Computed degree of spin polarisation near the Fermi level, Fermi velocity and net spin moment per atom for a set of crystals of two elements

The table holds degree of spin polarisation near the Fermi level, Fermi velocity and net spin moment per atom for 10 crystals of two elements. The values come from PBE calculations run in FLEUR. The geometries come from a prior relaxation with PBEsol. Mean atomic mass comes from the formula alone, not from the calculations.

```
crystal    structure  degree of spin polarisation (%)  mean Fermi velocity (×10⁵ m/s)  net moment per atom (μB)  mean atomic mass (u)
MnAl       CsCl type                             83.2                           2.692                     0.926                 40.96
CrP      zinc blende                             17.4                           4.550                     1.126                 41.48
AlNi3     Cu3Au type                             38.7                           2.416                     0.166                 50.77
VSe         wurtzite                             88.3                           2.787                     1.498                 64.96
CoGe            R-3m                             14.1                           3.406                     0.071                 65.78
TmN        rock salt                             94.4                           0.606                     0.939                 91.47
Ni2Pt          P-3m1                             75.0                           2.941                     0.566                104.16
CoAu            R-3m                             76.5                           3.169                     0.882                127.95
HoSb       rock salt                             96.6                           0.322                     1.883                143.34
TmSb       rock salt                             90.7                           0.676                     0.761                145.34
```

As a rule, a higher degree of spin polarisation near the Fermi level goes with a lower Fermi velocity, though not in every case. VSe goes against this: its degree of spin polarisation near the Fermi level is higher than that of AlNi3 (88.3 % against 38.7 %), yet its Fermi velocity is higher (2.787 ×10⁵ m/s against 2.416 ×10⁵ m/s). Fermi velocity ranges from 0.322 ×10⁵ m/s for HoSb to 4.550 ×10⁵ m/s for CrP.